### Net spin moment per atom, volume per atom and Fermi velocity for a set of crystals of space group P4/mmm

The table lists the net spin moment per atom, volume per atom and Fermi velocity of 12 crystals of space group P4/mmm. All values were calculated with PBE in VASP 6.6.1.

| crystal | net moment per atom (μB) | volume per atom (Å³) | mean Fermi velocity (×10⁵ m/s) |
|---|---|---|---|
| MnCdTe2 | 1.20 | 26.824 | 5.62 |
| CuHg2Ru | 0.27 | 17.062 | 3.98 |
| In2CoNi | 0.23 | 15.578 | 4.48 |
| Mn2ZnAg | 1.76 | 15.098 | 3.42 |
| NiAg | 0.14 | 14.247 | 2.65 |
| FePd | 1.64 | 13.832 | 4.63 |
| Zn2CoMo | 0.41 | 13.684 | 2.50 |
| CdFeCo2 | 1.34 | 13.346 | 2.56 |
| MnZn2Cu | 0.69 | 13.259 | 5.25 |
| Ti2MnCo | 0.04 | 13.076 | 2.73 |
| Co2NiAg | 1.01 | 12.617 | 2.40 |
| V2CO | 0.15 | 9.166 | 3.13 |

At 1.76 μB, the net spin moment per atom of Mn2ZnAg is the largest in the set. The net spin moment per atom of Ti2MnCo is the smallest, at 0.04 μB. Across the table, the net spin moment per atom does not predict the volume per atom in any clear way.